Calculated values, WC in Elk 10.4.9: minimum direct gaps for 10 crystals that contain hafnium, one row per crystal. The crystal structures had been relaxed with PBEsol before these calculations. Mean atomic masses follow from the formulas alone.

```
crystal                    mean atomic mass (u)  minimum direct gap (eV)
HfSeO (half-Heusler)                         91                      0.9
Zr3HfO8 (P-43m)                              48                      4.2
HfTiO4 (P-4m2)                               48                      2.4
HfO2 (P4_2/mnm)                              70                      3.9
SrHfO3 (cubic perovskite)                    63                      3.9
HfNiPb (half-Heusler)                       148                      1.1
HfNiSn (half-Heusler)                       119                      1.1
ZrHfO4 (P-4m2)                               56                      4.3
HfPbO3 (cubic perovskite)                    87                      2.4
HfSnO4 (P-4m2)                               60                      2.0
```

As a rough rule, a higher mean atomic mass comes with a smaller minimum direct gap in these crystals. HfO2 and HfTiO4 do not fit the trend: mean atomic mass 70 u against 48 u, yet minimum direct gap 3.9 eV against 2.4 eV, so the minimum direct gap of HfO2 is larger. The minimum direct gap of ZrHfO4, 4.3 eV, is the largest minimum direct gap here, while that of HfSeO, 0.9 eV, is the smallest minimum direct gap.